For 9 crystals that contain lithium, the density, band gap and volume per atom were calculated with OFR2, using VASP 6.6.1. The results are collected in the following table.

| crystal | structure | density (g/cm³) | band gap (eV) | volume per atom (Å³) |
|---|---|---|---|---|
| Li2AlPd | F-43m | 4.40 | 0.00 | 13.881 |
| Li2AlPt | F-43m | 7.22 | 0.00 | 13.565 |
| LiCo2Ge | Heusler | 7.77 | 0.00 | 10.555 |
| LiTaO3 | R3c | 7.46 | 3.82 | 10.507 |
| LiInSn | half-Heusler | 5.99 | 0.00 | 22.222 |
| Li2O | rutile | 1.76 | 3.64 | 9.376 |
| LiCoNiGe | F-43m | 7.61 | 0.00 | 10.755 |
| LiTa2AgO6 | R3 | 8.31 | 2.33 | 11.438 |
| Li2O | antifluorite | 2.09 | 5.16 | 7.920 |

Among the crystals of the table, LiInSn had the largest volume per atom, at 22.222 Å³, and Li2O (antifluorite) the smallest, at 7.920 Å³. Crystals with a larger band gap tended to have a smaller volume per atom. One exception was LiTa2AgO6: its band gap was larger than that of LiCo2Ge (2.33 eV against 0.00 eV), yet its volume per atom, 11.438 Å³, was larger than the 10.555 Å³ of LiCo2Ge. Splitting the table into the 4 crystals that contain oxygen and the rest gave mean values of the volume per atom of 9.810 Å³ and 14.196 Å³, respectively.